The density, formation energy and mean nearest-neighbour distance of 11 crystals that contain niobium were computed at the PET-MAD-S 1.6 level with UPET 0.3.1. The table below collects the results.

| crystal | structure | density (g/cm³) | formation energy (eV/atom) | mean nearest-neighbour distance (Å) |
|---|---|---|---|---|
| HfNb3N4 | P-6m2 | 9.79 | −1.4902 | 2.212 |
| Hf2Ti3NbN6 | C2/m | 8.93 | −1.8214 | 2.168 |
| HfNbV4 | R-3m | 8.33 | 0.0173 | 2.667 |
| NbZn | P4/mmm | 8.29 | −0.1301 | 2.813 |
| ZrNbN2 | P4/mmm | 7.66 | −1.5211 | 2.256 |
| TiNbN2 | P4/nmm | 6.88 | −1.5773 | 2.117 |
| ZrTi2NbN4 | P2/m | 6.66 | −1.7460 | 2.159 |
| Ti2NbN3 | Immm | 6.43 | −1.7179 | 2.114 |
| NbAlC | R3m | 5.76 | −0.3006 | 2.096 |
| TiNbSi | P3m1 | 5.40 | −0.1203 | 2.538 |
| TiNbAlC | P-3m1 | 5.25 | −0.7362 | 2.325 |

No clear relation between density and mean nearest-neighbour distance was seen in this table. The calculated density was highest for HfNb3N4 (9.79 g/cm³) and lowest for TiNbAlC (5.25 g/cm³).